## The elastic constant C12 and Young's modulus of crystals of space group P-4m2

For 7 crystals of space group P-4m2 we tabulate the elastic constant C12 and Young's modulus. These are computed results, obtained with PET-OMat-S using UPET.

| crystal | C12 (GPa) | Young's modulus (GPa) |
|---|---|---|
| AlGa2InSb4 | 16 | 61 |
| Hf2AlAsTe2 | 58 | 92 |
| Si7Sn | 28 | 122 |
| Zr4Hf2Ni3Pt3Ge6 | 77 | 172 |
| Si3C | 59 | 189 |
| TiPt2Mo5 | 170 | 195 |
| Co3Ni3Ru2 | 129 | 237 |

Of the crystals listed, TiPt2Mo5 has the highest elastic constant C12 (170 GPa) and AlGa2InSb4 the lowest (16 GPa). The elastic constant C12 and the Young's modulus tend to rise together: a higher elastic constant C12 mostly goes with a higher Young's modulus. One case running against this is Hf2AlAsTe2, whose elastic constant C12 (58 GPa) exceeds that of Si7Sn (28 GPa) while its Young's modulus (92 GPa) is lower than that of Si7Sn (122 GPa). The elastic constant C12 hardly separates Hf2AlAsTe2 (58 GPa) from Si3C (59 GPa). The Young's modulus, by contrast, does: 92 GPa against 189 GPa.